# Maximum shift of a host atom and defect formation energy of selected point defects in crystals that contain carbon

Below are 7 point defects in crystals that contain carbon with their maximum shift of a host atom and defect formation energy. The values come from r2SCAN calculations in VASP.

| crystal | crystal structure | defect | max. shift of a host atom (Å) | defect formation energy (eV) |
|---|---|---|---|---|
| TaNb2C3 | I4/mmm | C vacancy (next to 5 Nb and 1 Ta), cell of 29 atoms | 0.136 | 0.53 |
| NbMoC2 | P-3m1 | Nb-on-Mo antisite, cell of 36 atoms | 0.078 | -0.76 |
| ZrNbCN | P3m1 | Zr vacancy, cell of 35 atoms | 0.104 | 4.88 |
| Ti3AlC | Pm-3m | O interstitial, cell of 41 atoms | 0.216 | -4.38 |
| MgGeCS | Pmm2 | S vacancy, cell of 31 atoms | 0.224 | 2.92 |
| Ta4C3 | R3m | O interstitial, cell of 29 atoms | 0.069 | -2.59 |
| Hf4BC3 | Pm-3m | Hf vacancy (next to 6 C), cell of 31 atoms | 0.113 | 10.13 |

The extremes of maximum shift of a host atom are the S vacancy in MgGeCS with 0.224 Å and the O interstitial in Ta4C3 with 0.069 Å. The maximum shift of a host atom and the defect formation energy appear unrelated for these crystals. Defect energies here are for neutral defects, with atoms exchanged with the pure elements.